Summary of change in volume per atom and substitution energy for point defects in crystals that contain silicon

All values in the table are calculated. They cover the change in volume per atom and substitution energy of 19 point defects in crystals that contain silicon and come from PET-MAD-S 1.6 runs in UPET.

| crystal | crystal structure | defect | change in volume (%) | substitution energy (eV) |
|---|---|---|---|---|
| SiC | I4/mmm | N-doped, +2% biaxial strain in the (001) plane, cell of 32 atoms | 0.01 | -1.5 |
| WSi4C5 | R3m | V-doped, cell of 40 atoms | -0.28 | -1.1 |
| TaSiC2 | P6_3mc | Al-doped, cell of 32 atoms | 0.93 | -0.8 |
| Si2GeC | P3m1 | P-doped, cell of 48 atoms | 2.33 | -0.5 |
| Pd2Si | I4/mmm | Pt-doped, +1.5% biaxial strain in the (001) plane, cell of 24 atoms | 0.02 | -0.3 |
| Si2Sn | P-3m1 | P-doped, cell of 24 atoms | -0.30 | -0.2 |
| SiGe7 | R3 | As-doped, cell of 32 atoms | 1.00 | -0.2 |
| Ti3TaSi8 | Cm | Hf-doped, cell of 24 atoms | 1.65 | 0.1 |
| Si11Ge | C2 | Ga-doped, cell of 36 atoms | 0.53 | 0.2 |
| SiGe | R3m | As-doped, cell of 40 atoms | 0.03 | 0.3 |
| Si4Ge3C | P-43m | In-doped, cell of 32 atoms | 1.93 | 0.5 |
| Si3Ge5 | R3m | B-doped, cell of 32 atoms | -2.64 | 0.7 |
| SiGe3 | R3m | Sb-doped, cell of 64 atoms | 0.90 | 0.7 |
| Si4SnC5 | I-4m2 | P-doped, cell of 50 atoms | 2.09 | 0.7 |
| SiSnC | P3m1 | Sb-doped, cell of 24 atoms | -0.11 | 0.9 |
| SiSn | Cm | B-doped, cell of 32 atoms | -2.69 | 0.9 |
| Si3Ge5Sn2 | I-4m2 | B-doped, cell of 30 atoms | -2.74 | 1.0 |
| Ba2SrSi6 | P-1 | K-doped, cell of 36 atoms | -0.13 | 1.1 |
| WSi2 | I4/mmm | Al-doped, cell of 27 atoms | 0.93 | 3.2 |

Across these crystals, the change in volume per atom shows no clear trend with the substitution energy. Of these crystals, P-doped Si2GeC has the largest change in volume per atom, at 2.33 %, whilst B-doped Si3Ge5Sn2 has the smallest change in volume per atom, at -2.74 %.